I calculated the basal-plane thermal expansion coefficient at 300 K, shear modulus and maximum zone-centre phonon frequency without LO shift for 8 crystals of three elements with PBEsol, using VASP, and list the results below.

| crystal | structure | basal-plane thermal expansion coefficient at 300 K (×10⁻⁶/K) | shear modulus (GPa) | max. phonon at Γ, no LO shift (cm⁻¹) |
|---|---|---|---|---|
| CoPdO2 | R-3m | 7 | 89.6 | 690.7 |
| NaTaN2 | R-3m | 15 | 101.4 | 664.4 |
| SrZn2N2 | P-3m1 | 11 | 82.7 | 459.0 |
| LaAlSi | I4_1md | 10 | 58.9 | 426.1 |
| AlGa3Sb4 | R3m | 6 | 30.6 | 320.6 |
| NaYS2 | R-3m | 12 | 31.8 | 272.0 |
| KYS2 | R-3m | 12 | 30.0 | 269.5 |
| KCdSb | P4/nmm | 23 | 13.2 | 143.9 |

On the whole, the maximum zone-centre phonon frequency without LO shift rises with the shear modulus, though not for every pair. NaTaN2 goes against this. Its shear modulus is higher than that of CoPdO2 (101.4 GPa against 89.6 GPa), yet its maximum zone-centre phonon frequency without LO shift is lower (664.4 cm⁻¹ against 690.7 cm⁻¹). The shear modulus is highest for NaTaN2 and lowest for KCdSb.